The following entries cover 6 crystals of space group C2/m that contain oxygen. Their volume per atom and net spin moment per atom outside the frozen 4f shells are calculated values, obtained with PBE+U in VASP 6.6.1. The column of mean atomic mass is fixed by the formula of each crystal and is not a computed result.

```
crystal,mean atomic mass (u),volume per atom (Å³),"net moment per atom, without frozen 4f (μB)"
NdV4Mn3O12,35.2,10.94,0.2
TbV7O12,35.4,10.92,0.7
SmV4Cu3O12,36.8,10.32,0.0
La2Tm2NiO7,65.5,13.98,0.0
TbFeGe2O7,42.9,12.85,0.0
BaTb2Co2O7,57.1,12.44,0.3
```

In this table the largest volume per atom belongs to La2Tm2NiO7 (13.98 Å³) and the smallest to SmV4Cu3O12 (10.32 Å³). Crystals with a higher mean atomic mass tend to have a larger volume per atom as well, although the relation is not strict.

The tendency does not hold for SmV4Cu3O12 and NdV4Mn3O12. With a mean atomic mass of 36.8 u, SmV4Cu3O12 exceeds NdV4Mn3O12 (35.2 u), while its volume per atom of 10.32 Å³ is smaller than the 10.94 Å³ of NdV4Mn3O12. Among the entries, 3 crystals contain vanadium. Their mean volume per atom is 10.73 Å³, while that of the others is 13.09 Å³.